Calculated with PBE in VASP 6.6.1, the density and volume per atom of 10 crystals of space group P4/mmm that contain selenium are listed here. Unlike the other columns, mean atomic mass is taken from the formula, not calculated.

| crystal | mean atomic mass (u) | density (g/cm³) | volume per atom (Å³) |
|---|---|---|---|
| Pb4Te3Se | 161.32 | 7.8 | 34.2 |
| Sb5Se | 114.63 | 7.3 | 26.2 |
| ZrHfSe4 | 97.60 | 6.9 | 23.6 |
| PtTeSe3 | 111.92 | 6.7 | 27.9 |
| MgCd5Se6 | 88.35 | 6.3 | 23.3 |
| TiSe3 | 71.20 | 5.6 | 21.1 |
| GaSeF | 55.90 | 4.2 | 22.0 |
| HfSeS4 | 64.28 | 3.8 | 27.8 |
| B2Se | 33.53 | 3.7 | 15.1 |
| Be4Se | 23.00 | 3.1 | 12.4 |

Where the volume per atom is larger, the mean atomic mass is mostly higher too. An exception is HfSeS4. Its volume per atom, 27.8 Å³, is larger than that of ZrHfSe4, 23.6 Å³, but its mean atomic mass, 64.28 u, is lower than the 97.60 u of ZrHfSe4. The largest volume per atom is that of Pb4Te3Se, at 34.2 Å³, and the smallest is that of Be4Se, at 12.4 Å³.